### Computed lattice parameter c, minimum direct gap and volume per atom of crystals of the CdI2 type

This data set lists the lattice parameter c, minimum direct gap and volume per atom of 9 crystals of the CdI2 type, all calculated with rev-vdW-DF2 in Quantum ESPRESSO 7.5.

```
crystal   c (Å)  minimum direct gap (eV)  volume per atom (Å³)
PdO2     4.1747                     1.32                 11.50
NiO2     4.3331                     1.03                  9.88
SiS2     5.8403                     1.93                 18.31
SnS2     5.8699                     1.50                 23.08
SnSe2    6.1082                     0.69                 26.35
PbBr2    6.3060                     2.42                 35.51
MgI2     6.8816                     3.56                 34.53
CdI2     6.8884                     2.37                 36.35
PbI2     7.0526                     2.16                 42.71
```

There is a tendency, with some exceptions, for the lattice parameter c to be larger in crystals where the volume per atom is larger. Compare PdO2 with NiO2. Although PdO2 has the larger volume per atom (11.50 Å³, against 9.88 Å³ for NiO2), its lattice parameter c of 4.1747 Å is smaller than the 4.3331 Å of NiO2. Of all crystals in the table, PbI2 has the largest lattice parameter c (7.0526 Å) and PdO2 the smallest (4.1747 Å).